### Minimum optical phonon frequency, density and Young's modulus for a set of crystals that contain molybdenum

We consider here 10 crystals that contain molybdenum, whose minimum optical phonon frequency, density and Young's modulus were computed with LDA in the unnamed plane-wave code and are listed in the table that follows.

| crystal | min. optical phonon at Γ (cm⁻¹) | density (g/cm³) | Young's modulus (GPa) |
|---|---|---|---|
| WMo2C3 (P-6m2) | 171.9 | 11.343 | 675 |
| W3Mo5N8 (Pmm2) | 86.8 | 12.224 | 601 |
| Nb2MoN3 (Cmcm) | 190.4 | 8.912 | 515 |
| WMoSi4 (Cmmm) | 178.9 | 8.283 | 466 |
| AlOs2Mo (Heusler) | 181.1 | 15.025 | 329 |
| MoSiC2 (P6_3mc) | 77.0 | 5.451 | 275 |
| Nb2PtIrMo4 (Pm) | 71.8 | 12.878 | 274 |
| AlRu2Mo (Heusler) | 152.7 | 9.917 | 269 |
| MoPb2 (P6_222) | 51.2 | 13.439 | 127 |
| InMo3S3 (P6_3/m) | 40.6 | 6.412 | 69 |

In most cases, the crystal with the higher minimum optical phonon frequency of a given pair is also the one with the higher Young's modulus. Compare AlOs2Mo with W3Mo5N8. With 181.1 cm⁻¹ against 86.8 cm⁻¹, AlOs2Mo has a higher minimum optical phonon frequency, yet its Young's modulus of 329 GPa is lower than the 601 GPa of W3Mo5N8. The tendency is also broken by Nb2MoN3 and WMo2C3. Of the two, Nb2MoN3 has the higher minimum optical phonon frequency, 190.4 cm⁻¹ as against 171.9 cm⁻¹, while its Young's modulus (515 GPa) is nonetheless lower than that of WMo2C3 (675 GPa). The 3 crystals that contain tungsten have a mean Young's modulus of 581 GPa, the remainder one of 265 GPa.